For 16 films that contain nitrogen we have calculated the mean nearest-neighbour distance and surface energy with PET-OMAD-S, using UPET, and the results are collected in the following table.

\begin{tabular}{lrrrr}
\hline
crystal & crystal structure & film & mean nearest-neighbour distance (Å) & surface energy (J/m²) \\
\hline
VMoN2(11-20) & P-6m2 & 6.9 Å & 2.0113 & 2.58 \\
Hf3TiCN3(110) & P4mm & 6.8 Å & 2.1564 & 1.53 \\
GaAlN2(11-20) & P3m1 & 7.9 Å & 1.8611 & 2.08 \\
Hf3CN2(10-10) & P-3m1 & 8.4 Å & 2.1273 & 3.02 \\
TaNO(010) & P2\_1/c & 7.6 Å & 1.9691 & 3.16 \\
Sc4InN5(110) & I4/mmm & 4.5 Å & 2.1359 & 1.18 \\
SrN2(110) & I4/mmm & 13.6 Å & 1.6566 & 0.33 \\
Sc4AlN5(010) & Immm & 6.7 Å & 2.1452 & 1.25 \\
Al2GaInN4(100) & I-4 & 9.0 Å & 1.8672 & 2.49 \\
GaAl3N4(010) & Cm & 6.3 Å & 1.8318 & 2.20 \\
HfTi2CN2(110) & I4/mmm & 4.4 Å & 2.0615 & 1.49 \\
Ge3N4(0001) & P6\_3/m & 7.8 Å & 1.7941 & 2.10 \\
YSc4N5(100) & C2/m & 14.1 Å & 2.1416 & 2.99 \\
ZrWN2(11-20) & P-6m2 & 3.6 Å & 2.0324 & 1.37 \\
LaY4N5(11-20) & R-3m & 3.5 Å & 2.1675 & 1.45 \\
Ti2N(110) & rutile & 13.9 Å & 2.0391 & 2.32 \\
\hline
\end{tabular}

One looks in vain here for a clear link between the surface energy and the mean nearest-neighbour distance. The mean nearest-neighbour distance spans a range from 1.6566 Å for SrN2(110) up to 2.1675 Å for LaY4N5(11-20).